Crystals of space group Imm2: Debye temperature, volume per atom and formation energy

The table lists Debye temperature, volume per atom and formation energy for 12 crystals of space group Imm2, calculated with MACE-MPA-0+D3(BJ) in MACE 0.3.16.

| crystal | elastic Debye temperature (K) | volume per atom (Å³) | formation energy (eV/atom) |
|---|---|---|---|
| Mg3Be2O5 | 688 | 9.63 | -2.75 |
| Mg2ZnBe2O5 | 644 | 9.64 | -2.52 |
| Si2SnCO8 | 427 | 10.36 | -1.92 |
| HfTi2SnO8 | 569 | 11.49 | -3.00 |
| TaNbP2 | 512 | 15.04 | -1.03 |
| Ga2BP3 | 433 | 16.88 | -0.23 |
| Al4GaP5 | 485 | 20.17 | -0.55 |
| Mg6SiGeSn | 374 | 22.02 | -0.19 |
| Al2SeS2 | 339 | 22.20 | -1.02 |
| Mg2ZnCd2S5 | 264 | 22.87 | -1.04 |
| GaIn4SbAs4 | 215 | 28.63 | -0.17 |
| MgHg4Te5 | 140 | 34.92 | -0.23 |

Crystals with a larger volume per atom tend to have a lower Debye temperature. An exception is TaNbP2: its volume per atom is larger than that of Si2SnCO8 (15.04 Å³ against 10.36 Å³), but its Debye temperature is higher (512 K against 427 K). The highest Debye temperature in the table belongs to Mg3Be2O5 (688 K), the lowest Debye temperature to MgHg4Te5 (140 K). For the 4 entries that contain oxygen, the mean Debye temperature is 582 K, compared with 345 K for all other entries.